For 6 crystals that contain arsenic, the density, mean nearest-neighbour distance, bulk modulus and band gap were calculated at the RPBE level using GPAW 26.7.0. The results are collected in the following table.

```
crystal,structure,density (g/cm³),mean nearest-neighbour distance (Å),bulk modulus (GPa),band gap (eV)
Al2GaAs3,P3m1,3.97,2.50,61.69,0.901
AlAs,rock salt,4.44,2.67,78.28,0.000
Ge3As4,P-43m,4.93,2.53,42.59,0.310
Si3As4,P-43m,4.00,2.44,52.62,0.531
GaAs,rock salt,5.95,2.72,67.20,0.000
InAs,rock salt,6.48,2.90,56.54,0.000
```

The density and the mean nearest-neighbour distance tend to rise together: where the density is higher, the mean nearest-neighbour distance is usually larger too. An exception: Ge3As4 has a higher density than AlAs (4.93 g/cm³ and 4.44 g/cm³), but the mean nearest-neighbour distance of Ge3As4, 2.53 Å, is smaller than that of AlAs, 2.67 Å. The density ranges from 3.97 g/cm³ for Al2GaAs3 to 6.48 g/cm³ for InAs. The series AlAs 4.44 g/cm³, GaAs 5.95 g/cm³, InAs 6.48 g/cm³ varies only one element down a group of the periodic table. The density rises at every step.